Calculated mean nearest-neighbour distance and density of states near the Fermi level of elemental crystals

For 7 elemental crystals, the mean nearest-neighbour distance and density of states near the Fermi level were calculated in the unnamed plane-wave code with HSE06. The results are tabulated here.

| crystal | structure | mean nearest-neighbour distance (Å) | DOS within 0.2 eV of the Fermi level (states/eV per atom) |
|---|---|---|---|
| Ag | fcc | 2.93 | 0.2 |
| Ta | bcc | 2.86 | 1.1 |
| Nb | Cccm | 2.83 | 0.8 |
| Pt | fcc | 2.78 | 1.4 |
| Pt | R-3m | 2.72 | 1.1 |
| W | Cccm | 2.67 | 0.7 |
| Mo | Cccm | 2.65 | 0.8 |

The density of states near the Fermi level and the mean nearest-neighbour distance show no consistent connection here.